## The maximum shift of a host atom and defect formation energy of point defects in crystals that contain silicon compared

The maximum shift of a host atom and defect formation energy of 7 point defects in crystals that contain silicon were calculated with MACE-MPA-0 in MACE, and the results are collected in the following table.

| crystal | crystal structure | defect | max. shift of a host atom (Å) | defect formation energy (eV) |
|---|---|---|---|---|
| RuWSi | P-62m | W-on-Si antisite (3-fold site), cell of 27 atoms | 0.10 | 2.6 |
| SiGe3O8 | Cmmm | Si-on-Ge antisite (site 1 of 2), cell of 24 atoms | 0.10 | -2.8 |
| Si9Ge | I-4m2 | Ge vacancy, cell of 49 atoms | 0.33 | 2.5 |
| Si4SnC5 | R3m | Sn interstitial, cell of 31 atoms | 1.44 | 8.7 |
| Si7Ge | Cm | Si vacancy (site 5 of 7), cell of 31 atoms | 0.69 | 2.9 |
| Ni3W2Si | P6_3/mmc | Ni vacancy, cell of 35 atoms | 0.15 | 1.4 |
| MoSi4C5 | P3m1 | Mo vacancy, cell of 39 atoms | 0.17 | 3.2 |

As a rule, though not without exceptions, a larger maximum shift of a host atom goes together with a higher defect formation energy in this table. The Ni vacancy in Ni3W2Si and the W-on-Si antisite in RuWSi go against this tendency. The Ni vacancy in Ni3W2Si has the larger maximum shift of a host atom (0.15 Å against 0.10 Å), yet its defect formation energy is lower: 1.4 eV against 2.6 eV. The 3 crystals that contain germanium have a mean defect formation energy of 0.9 eV, while the others average 4.0 eV.

Each defect is neutral, and its energy is calculated for atoms exchanged with the pure elements.